For 17 crystals that contain rhodium we calculated the mean nearest-neighbour distance and maximum zone-centre phonon frequency without LO shift with MACE-MPA-0 in MACE 0.3.16, and the results are gathered in the table below. These results say nothing about whether every crystal listed here can be synthesised, and some are known only from calculations.

```
crystal,mean nearest-neighbour distance (Å),"max. phonon at Γ, no LO shift (cm⁻¹)"
CdRh2Pb3 (Fmm2),2.876,137
TiRh (CsCl type),2.693,139
PdRh (P4/mmm),2.743,189
Ta6RhIr (Pm-3),2.641,194
CrRh3 (Cu3Au type),2.694,204
Co4AgRh (P-6),2.534,215
RhRu3 (P-6m2),2.657,228
Co2PtRh (P2/m),2.472,231
Rh2S3 (R-3c),2.380,305
CoNiRh4S8 (F-43m),2.228,315
Rh3Si2 (P-3m1),2.423,339
AlCuRh (Pmmm),2.442,339
Al4Rh3 (Cm),2.495,352
ZnCuRh4O8 (F-43m),2.040,523
Fe2PtRhB4 (Pm),2.028,612
Ba3NbRhO7 (I4mm),2.206,618
Sr4NbRhO8 (C2/m),2.153,735
```

Sr4NbRhO8 shows the highest maximum zone-centre phonon frequency without LO shift in this set, 735 cm⁻¹, and CdRh2Pb3 the lowest, 137 cm⁻¹. On the whole, the maximum zone-centre phonon frequency without LO shift runs against the mean nearest-neighbour distance: where the mean nearest-neighbour distance is larger, the maximum zone-centre phonon frequency without LO shift tends to be lower. Al4Rh3 and Rh2S3 break the pattern: Al4Rh3 has the larger mean nearest-neighbour distance of the two (2.495 Å versus 2.380 Å), and still its maximum zone-centre phonon frequency without LO shift (352 cm⁻¹) is higher than that of Rh2S3 (305 cm⁻¹). The 3 crystals that contain oxygen have a mean maximum zone-centre phonon frequency without LO shift of 625 cm⁻¹, while the others average 271 cm⁻¹.